Using SIESTA at the LDA level, the maximum atomic spin moment and defect formation energy were obtained for 6 point defects in crystals that contain silicon. They are listed below.

| crystal | crystal structure | defect | max. spin moment of an atom (μB) | defect formation energy (eV) |
|---|---|---|---|---|
| Si3N4 | I-43d | Si vacancy, cell of 27 atoms | 0.52 | 7.601 |
| Mg8SiGe3 | Pm-3m | Ge interstitial, cell of 25 atoms | 0.00 | 1.545 |
| Si3GeO8 | C2 | Si vacancy (site 2 of 2), cell of 23 atoms | 0.91 | 15.965 |
| Si5GeN8 | I-4 | N vacancy (next to 1 Ge and 2 Si), cell of 27 atoms | 0.26 | 4.874 |
| TaAlSi2O8 | I-4m2 | Si vacancy (site 2 of 2), cell of 23 atoms | 0.93 | 11.678 |
| SiO2 | P4_32_12 | Si vacancy, cell of 23 atoms | 0.91 | 16.172 |

The Si vacancy in TaAlSi2O8 has the largest maximum atomic spin moment in the table (0.93 μB) and the Ge interstitial in Mg8SiGe3 the smallest (0.00 μB). On the whole, the defect formation energy is higher where the maximum atomic spin moment is larger. The tendency does not hold for the Si vacancy in TaAlSi2O8 and the Si vacancy in SiO2. Although the Si vacancy in TaAlSi2O8 has the larger maximum atomic spin moment of the two (0.93 μB, 0.91 μB), its defect formation energy of 11.678 eV is lower than the 16.172 eV of the Si vacancy in SiO2. We treat the defects as neutral. Their energies refer to exchange of atoms with the pure elements.